### Crystals that contain oxygen: band gap on the k-point mesh and net spin moment per atom

Below are the band gap on the k-point mesh and net spin moment per atom of 20 crystals that contain oxygen. We calculated them with r2SCAN, using VASP. The calculations used structures already relaxed with a different method, PBE+U. A gap below 0.1 eV counts as zero. Bear in mind that some of these crystals exist only on paper. Calculations of this kind cannot show which ones can be made.

```
crystal      structure  gap on the k-point mesh (eV)  net moment per atom (μB)
Cr3BTeO9          P6_3                          1.78                      0.64
Co3P2O8         P2_1/c                          1.70                      0.23
Ba2VGaO6         Fm-3m                          1.68                      0.00
KNb3Mn2O10      P4/mmm                          1.34                      0.62
Na4InFe3O8        C2/m                          1.27                      0.31
Ca2ScFe3O8      P4/mmm                          1.10                      0.00
NaGa3Co2O8        Pmna                          0.93                      0.00
CaV2P4O14          P-1                          0.84                      0.19
MnFe7Bi4O18         P1                          0.76                      0.03
Na8MnO6         P6_3cm                          0.72                      0.20
MnCo2BiO6         Cmcm                          0.70                      0.40
Na2Mn3O4          C2/c                          0.47                      0.00
RbK2Co2O4         F222                          0.26                      0.00
Mn2Os2O9          Fdd2                          0.18                      0.00
LiCo5O8           Pmna                          0.16                      0.00
Lu3V2Sb3O14         C2                          0.00                      0.00
Ca2VMnO5          Ima2                          0.00                      0.67
VCrFeO6         P4_2nm                          0.00                      0.33
MnCrBiO6        P4_2nm                          0.00                      0.00
Sr7FeIr2O12        R32                          0.00                      0.18
```

The band gap on the k-point mesh says little about the net spin moment per atom here. The two do not follow each other in any clear way.